This table summarises the shear modulus, formation energy and mean nearest-neighbour distance of 9 crystals that contain fluorine. The values are not measured but were calculated with r2SCAN+D3(BJ) in the unnamed code. Of the quantities listed, only the mean atomic mass is independent of the calculations, since it is fixed by the formula.

| crystal | structure | mean atomic mass (u) | shear modulus (GPa) | formation energy (eV/atom) | mean nearest-neighbour distance (Å) |
|---|---|---|---|---|---|
| SrCa2F6 | I4/mmm | 31 | 41 | -4.27 | 2.3801 |
| PNF2 | Cmc2_1 | 21 | 8 | -1.95 | 1.5453 |
| AsPN2F4 | Cm | 26 | 7 | -1.51 | 1.6067 |
| AsNF2 | Cmc2_1 | 32 | 6 | -1.09 | 1.7035 |
| HgH4C3NF2 | P-1 | 27 | 9 | -0.52 | 1.4290 |
| PH2C8OF3 | P-1 | 13 | 6 | -0.43 | 1.3048 |
| PH2C8SF3 | P-1 | 15 | 7 | -0.35 | 1.3382 |
| PH2SeC8F3 | P-1 | 18 | 6 | -0.30 | 1.3473 |
| PTeH2C8F3 | P-1 | 21 | 5 | -0.27 | 1.3616 |

Crystals with a higher shear modulus tend, on the whole, to have a lower formation energy. One departure concerns PH2C8SF3 and AsNF2. With a shear modulus of 7 GPa, PH2C8SF3 exceeds AsNF2 (6 GPa), while its formation energy, at -0.35 eV/atom, is higher than that of AsNF2, at -1.09 eV/atom. The comparison of HgH4C3NF2 with AsPN2F4 likewise departs from the trend. Here HgH4C3NF2 exhibits the higher shear modulus (9 GPa versus 7 GPa), yet its formation energy of -0.52 eV/atom is higher than the -1.51 eV/atom found for AsPN2F4. Of the crystals listed, SrCa2F6 has the highest shear modulus, at 41 GPa, and PTeH2C8F3 the lowest shear modulus, at 5 GPa. A mean shear modulus of 6 GPa is found for the 6 crystals that contain phosphorus, as against 19 GPa for the rest of the table.